## Calculated formation energy and volume per atom for crystals of space group P2/m

I ran PBEsol calculations in VASP 6.6.1 on 15 crystals of space group P2/m, and the table below collects their formation energy and volume per atom. Unlike the other columns, the mean atomic mass follows from the formula alone.

```
crystal,formation energy (eV/atom),volume per atom (Å³),mean atomic mass (u)
HfSiGe2O8,-2.43,9.74,39.99
HfTa2NbN4,-1.35,10.69,86.17
YSc2Al3N6,-1.44,10.79,28.65
HfSiSn2O8,-2.41,11.12,47.67
HfGeSn2O8,-2.21,11.54,51.38
GaIn3N4,0.11,11.85,58.78
NiRu2Mo,0.21,13.33,89.20
Mo2AsPO,-0.55,16.89,62.76
In2Au3Pd2Si3,-0.19,17.54,111.76
CoAu3Sn4,-0.18,20.68,140.59
NiAu3Sn4,-0.23,20.87,140.56
Mg2ZnCd3Se6,-0.69,21.44,77.09
NaLaCd4P4,-0.49,22.26,73.54
Bi2P2Te2S,0.10,25.13,109.60
TaVSe5,-0.30,26.91,89.54
```

- As a rule, the formation energy is higher where the mean atomic mass is higher, with some exceptions.
- TaVSe5 and GaIn3N4 do not fit the tendency. With 89.54 u against 58.78 u, TaVSe5 has the higher mean atomic mass, while its formation energy of -0.30 eV/atom is lower than the 0.11 eV/atom of GaIn3N4.
- I find another exception in NiAu3Sn4 and NiRu2Mo: NiAu3Sn4 has the higher mean atomic mass of the two (140.56 u versus 89.20 u) and still shows a lower formation energy (-0.23 eV/atom versus 0.21 eV/atom).
- Averaged over the 4 crystals that contain hafnium, the formation energy is -2.10 eV/atom, against -0.33 eV/atom for the rest.